Table: formation energy and degree of spin polarisation near the Fermi level of crystals of space group P3m1

Here you find 8 crystals of space group P3m1, each with its formation energy and degree of spin polarisation near the Fermi level. These numbers come from PBEsol calculations run in VASP.

```
crystal     formation energy (eV/atom)  degree of spin polarisation (%)
Co3Ni2Pd                         0.075                            69.27
VMnPbAs                          0.066                            38.00
Fe2Co3Pd                         0.112                            59.95
Zn3CuO4                         -1.209                            28.07
NiAg                             0.211                            65.98
Pt7Rh3                           0.064                             0.43
MnFeCo4Ni2                       0.022                            29.24
MnMoSeS                         -0.335                             9.07
```

Looking at the formation energy column, the values range from -1.209 eV/atom for Zn3CuO4 up to 0.211 eV/atom for NiAg. Crystals with a higher degree of spin polarisation near the Fermi level mostly have a higher formation energy as well. This does not hold for Zn3CuO4 and Pt7Rh3. The degree of spin polarisation near the Fermi level of Zn3CuO4 is higher (28.07 % against 0.43 %), but its formation energy of -1.209 eV/atom is lower than the 0.064 eV/atom of Pt7Rh3.